# Crystals of two elements compared by shear modulus and elastic constant C44

Listed below are 11 crystals of two elements, each with its shear modulus and elastic constant C44, all calculated with PBE as implemented in CP2K.

| crystal | structure | shear modulus (GPa) | C44 (GPa) |
|---|---|---|---|
| TaRe2 | I4/mmm | 143.85 | 150.48 |
| HfN | NiAs type | 173.63 | 134.51 |
| CoGe | P2_13 | 69.42 | 82.00 |
| TiCo | CsCl type | 61.46 | 71.59 |
| ZrZn3 | Cu3Au type | 44.51 | 68.24 |
| Nb3Si | Pm-3n | 76.49 | 64.20 |
| InN | wurtzite | 52.45 | 46.34 |
| ZrHg3 | Cu3Au type | 26.07 | 41.46 |
| CaH2 | fluorite | 32.17 | 29.10 |
| TaGe | rock salt | 61.53 | 27.80 |
| YTe | rock salt | 21.79 | 7.01 |

The shear modulus and the elastic constant C44 rise together in most cases, though not in every pair of crystals. TaGe departs from this trend. Its shear modulus is higher than that of ZrZn3 (61.53 GPa against 44.51 GPa), yet its elastic constant C44 is lower (27.80 GPa against 68.24 GPa). The elastic constant C44 ranges from 7.01 GPa for YTe to 150.48 GPa for TaRe2.